### Crystals that contain bismuth: band gaps

Calculations with revPBE in GPAW were carried out for 8 crystals that contain bismuth. The table lists the resulting band gaps. The crystal structures had been relaxed with PBEsol beforehand. The mean atomic mass listed was obtained from the formula of each crystal.

```
crystal,band gap (eV),mean atomic mass (u)
ScIn2BiO6 (P-3m1),1.304,58
YIn2BiO6 (P-3m1),1.396,62
MoBi2O6 (Cmce),0.182,68
LaIn2BiO6 (P-3m1),1.596,67
Cs2CuBiBr6 (P4/mmm),0.000,102
SrBi (Cmcm),0.000,148
TiAl2BiO6 (R3),0.000,41
LiTl2BiCl6 (P4/mmm),1.598,84
```

In the series ScIn2BiO6 1.304 eV, YIn2BiO6 1.396 eV, LaIn2BiO6 1.596 eV, where one element moved down a group, the band gap rose at each step. The band gap did not follow the mean atomic mass in any evident way. The mean band gap was 1.432 eV among the 3 crystals that contain indium and 0.356 eV among the rest.